For this exercise we took 12 crystals that contain zinc and calculated their band gap, mean nearest-neighbour distance and formation energy with PBE, using VASP. The results are in the table.

```
crystal             band gap (eV)  mean nearest-neighbour distance (Å)  formation energy (eV/atom)
ZnAu2Sb2 (I4/mmm)            0.00                                2.929                       0.160
LiZnB2 (P-6m2)               0.00                                1.922                       0.121
YZn4Al8 (I4/mmm)             0.00                                2.693                      -0.088
Ca2Zn3Si (R-3m)              0.00                                2.876                      -0.278
La2ZnPd (P4/mmm)             0.00                                3.210                      -0.523
Zn3CdTeSe2S (Pmm2)           0.76                                2.467                      -0.628
Mg3ZnTe4 (Pm-3m)             0.00                                2.965                      -0.636
Mg3Zn2Pb3S8 (C2/m)           1.01                                2.609                      -0.808
Mg2ZnHgO4 (Amm2)             0.68                                2.014                      -1.681
ZnCdW2O8 (P2)                2.92                                1.906                      -1.887
CaZnO2 (P-6m2)               0.73                                2.193                      -2.032
HfZn2GeO6 (R3)               2.83                                1.958                      -2.067
```

Next we compared the formation energy with the band gap. Crystals with a higher formation energy mostly had a smaller band gap, though not in every case. Not all crystals followed this. Compared with Mg2ZnHgO4, Zn3CdTeSe2S had a higher formation energy, -0.628 eV/atom against -1.681 eV/atom, and still a larger band gap, 0.76 eV against 0.68 eV. We compared CaZnO2 and HfZn2GeO6, which had nearly the same formation energy: -2.032 eV/atom and -2.067 eV/atom. Their band gap came out clearly different, at 0.73 eV and 2.83 eV.